Gap between filled and empty levels and maximum atomic spin moment of point defects in crystals that contain oxygen

The gap between filled and empty levels and maximum atomic spin moment of 12 point defects in crystals that contain oxygen, calculated at the HSE06@PBE level with GPAW, are listed in the table. The geometries used here were obtained from an earlier relaxation with PBEsol.

```
crystal    crystal structure                                      defect  gap between filled and empty levels (eV)  max. spin moment of an atom (μB)
MgSiO3                  C2/c                                     4.17% N                                      3.13                             0.284
Li2H2SeO5               P2_1                                        5% N                                      2.99                             0.293
HfO2                  Pca2_1                                     6.25% N                                      2.63                             0.262
B2O3                  P3_121            B interstitial, cell of 46 atoms                                      2.32                             0.104
SiO2                    Ima2                Si vacancy, cell of 47 atoms                                      2.05                             0.560
MoO3                       –                               25% Ta, sheet                                      1.90                             0.388
CaZrTa2O8                 C2                  Mo-doped, cell of 24 atoms                                      1.84                             0.757
ZrO2                    Pnma                                     12.5% N                                      1.77                             0.263
GeO2                P4_12_12                   F-doped, cell of 24 atoms                                      1.62                             0.216
K2CdSe2O6               R-3m                                    12.5% Sr                                      1.28                             0.215
AlGa2InO6                 Cm  Ga vacancy (4-fold site), cell of 29 atoms                                      0.70                             0.412
LiNbO3                   R-3           Nb interstitial, cell of 41 atoms                                      0.69                             0.216
```

The gaps between filled and empty levels are not ordered in any evident manner by the maximum atomic spin moments. The gaps between filled and empty levels range from 0.69 eV for the Nb interstitial in LiNbO3 to 3.13 eV for MgSiO3 with 4.17% N.